Mean nearest-neighbour distance and band gap of crystals of space group R-3m that contain selenium

I ran PBE calculations in Quantum ESPRESSO for 11 crystals of space group R-3m that contain selenium. The table gives the resulting mean nearest-neighbour distance and band gap for each of them.

| crystal | mean nearest-neighbour distance (Å) | band gap (eV) |
|---|---|---|
| SnPbSe2 | 3.0514 | 0.0 |
| SnPb4Se3S2 | 3.0263 | 0.3 |
| HgPbSe2 | 2.9683 | 0.0 |
| CdSnSe2 | 2.9233 | 0.0 |
| MgSnSe2 | 2.8573 | 0.4 |
| InAgSe2 | 2.8345 | 0.0 |
| Zn7Te6Se | 2.8331 | 0.0 |
| LiInSe2 | 2.7982 | 0.8 |
| Sn2SeS3 | 2.6308 | 0.7 |
| CaTi4Se8 | 2.5919 | 0.0 |
| Cd2SeO | 2.5690 | 0.0 |

I find no clear connection between mean nearest-neighbour distance and band gap among these crystals.

Band gaps calculated with PBE are usually smaller than measured ones.